All 12 crystals that contain platinum in the table were run through the unnamed code with rVV10 to obtain their volume per atom, shear modulus and Poisson's ratio.

```
crystal     structure  volume per atom (Å³)  shear modulus (GPa)  Poisson's ratio
PtS2        CdI2 type                19.090                   36           0.2248
Pt3SnS8         P-3m1                20.206                   31           0.2380
PdPtTe4O10        P-1                15.256                   28           0.2480
NiPtO4          P-3m1                11.096                   45           0.2616
Pt2Sn3S10        C2/m                22.308                   22           0.2641
ZrPt3S8         P-3m1                20.411                   24           0.2711
PtTeSe          P-3m1                24.107                   28           0.2805
HfPtSe4          P2/m                24.121                   19           0.2821
PtSnSe2S2        P3m1                22.756                   22           0.2844
NiPt2Se6          R-3                20.835                   29           0.2859
NbPt3S8         P-3m1                19.994                   23           0.2907
Ni2PtSe6          R-3                19.915                   27           0.3014
```

Crystals with a larger volume per atom tend to have a lower shear modulus, though not in every case. Compared with NbPt3S8, PtTeSe has a larger volume per atom, 24.107 Å³ against 19.994 Å³, and nevertheless a higher shear modulus, 28 GPa against 23 GPa. Also off the trend are NiPt2Se6 and Ni2PtSe6. The volume per atom of NiPt2Se6 is larger (20.835 Å³ against 19.915 Å³), while its shear modulus is higher than that of Ni2PtSe6 (29 GPa against 27 GPa). Range of volume per atom: from 11.096 Å³ for NiPtO4 up to 24.121 Å³ for HfPtSe4. Among the 5 crystals that contain selenium, the mean volume per atom comes to 22.347 Å³, while the others have a mean of 18.337 Å³.